## Crystals that contain tin: effective electron mass, density and band gap from calculation

Each of the 12 crystals that contain tin in this table has its effective electron mass, density and band gap from a revPBE calculation run in SIESTA.

```
crystal     structure  electron mass (mₑ)  density (g/cm³)  band gap (eV)
Sr2HfSnN4        C2/m               0.180            7.245          0.950
Al2Ga2SnO8       C2/m               0.309            4.825          2.214
BaAg2SnS4        I222               0.351            4.546          0.625
Ba2TiSnO6      P4/mmm               0.371            6.294          1.738
Si3SnO8          P2/m               0.385            4.915          2.261
Zr2GeSnO8       I-42m               0.391            6.000          1.941
SrTiSnPbO6      F-43m               0.421            6.865          2.569
SnSiO4          F-43m               0.454            2.466          2.252
SnO2           P6_222               0.558            3.574          1.752
SnCO4             I-4               0.683            4.009          2.443
SnSiO4            I-4               0.727            3.229          3.037
CaSnF6            R-3               0.928            3.210          4.945
```

In most rows, effective electron mass and band gap move together: a larger effective electron mass usually comes with a larger band gap. SnO2 and Si3SnO8 do not fit the pattern. The effective electron mass of SnO2, 0.558 mₑ, is larger than that of Si3SnO8, 0.385 mₑ, but its band gap is smaller: 1.752 eV versus 2.261 eV. Ba2TiSnO6 and Al2Ga2SnO8 likewise do not follow the rule. The effective electron mass of Ba2TiSnO6 is 0.371 mₑ and thus larger than that of Al2Ga2SnO8 at 0.309 mₑ, whereas the band gap of Ba2TiSnO6, 1.738 eV, is smaller than that of Al2Ga2SnO8, 2.214 eV. BaAg2SnS4 has the smallest band gap in the set, 0.625 eV, while that of CaSnF6 is the largest, at 4.945 eV.